Cobalt vacancies: computed maximum atomic spin moment and defect formation energy

Here are the calculated maximum atomic spin moment and defect formation energy for 18 cobalt vacancies, obtained with PBEsol in VASP.

```
crystal	crystal structure	defect	max. spin moment of an atom (μB)	defect formation energy (eV)
BaCoO3	P6_3/mmc	Co vacancy, cell of 29 atoms	1.3	5.131
Na2AlCoO4	C2/m	Co vacancy, cell of 31 atoms	0.8	3.924
Co5Pd	Cm	Co vacancy (site 4 of 5), cell of 35 atoms	1.8	2.166
FeCo2Ni	I-4m2	Co vacancy (site 1 of 2), cell of 31 atoms	2.6	2.062
Co	fcc	Co vacancy, cell of 26 atoms	1.7	2.010
Mn2Fe2Co	I4mm	Co vacancy, cell of 24 atoms	2.6	1.968
Co3Ir	P-6m2	Co vacancy (next to 9 Co and 3 Ir), cell of 35 atoms	1.7	1.960
Fe6Co3Ni2Pd	Cmmm	Co vacancy (next to 8 Fe, 3 Ni and 1 Pd), cell of 23 atoms	2.7	1.881
CoNi	P4/mmm	Co vacancy, cell of 31 atoms	1.7	1.708
TaCo6W	P4/mmm	Co vacancy (next to 8 Co and 4 Ta), −3.6% biaxial strain in the (001) plane, cell of 31 atoms	0.2	1.586
Co3RuSi4	R3	Co vacancy, cell of 31 atoms	0.2	1.344
Al5Co2Cu2Pt	P4mm	Co vacancy (site 2 of 2), cell of 39 atoms	0.5	1.183
HfCoNiSi2	I-4m2	Co vacancy, cell of 24 atoms	0.0	1.160
CoAg	R-3m	Co vacancy, cell of 31 atoms	1.8	0.622
SrCo2As2	I4/mmm	Co vacancy, cell of 24 atoms	0.6	0.491
Cr2CoO4	spinel	Co vacancy, cell of 27 atoms	2.7	-0.067
Li4Co3OF8	Cm	Co vacancy (site 1 of 3), cell of 47 atoms	2.7	-0.580
CoO	R-3m	Co vacancy, cell of 27 atoms	2.3	-2.045
```

Across these crystals, the maximum atomic spin moment says little about the defect formation energy. The defect formation energy is highest for the Co vacancy in BaCoO3 (5.131 eV) and lowest for the Co vacancy in CoO (-2.045 eV).

Defect energies are for neutral defects, with atoms exchanged with the pure elements.